Calculated values of band gap and mean nearest-neighbour distance are given below for 9 crystals that contain bromine. All were obtained with r2SCAN in VASP 6.6.1.

| crystal | structure | band gap (eV) | mean nearest-neighbour distance (Å) |
|---|---|---|---|
| Rb2Li2Br2O | I4/mmm | 2.471 | 2.59 |
| HfTiBr6 | Fm-3m | 0.000 | 2.60 |
| In4Br7 | R-3m | 2.578 | 2.74 |
| SrHBr | P4/nmm | 4.263 | 2.75 |
| Rb2SnBr6 | Fm-3m | 1.680 | 2.88 |
| Cs2V2I3Br3 | P-6m2 | 1.644 | 2.99 |
| CaBrCl | half-Heusler | 4.872 | 3.00 |
| CaBr2 | fluorite | 4.362 | 3.09 |
| CsSrBr3 | Pnma | 5.057 | 3.15 |

Crystals with a larger band gap tend to have a larger mean nearest-neighbour distance as well, though not without exceptions. The tendency does not hold for In4Br7 compared with Cs2V2I3Br3. With band gap values of 2.578 eV and 1.644 eV, their mean nearest-neighbour distances are 2.74 Å and 2.99 Å, so the mean nearest-neighbour distance of In4Br7 is smaller.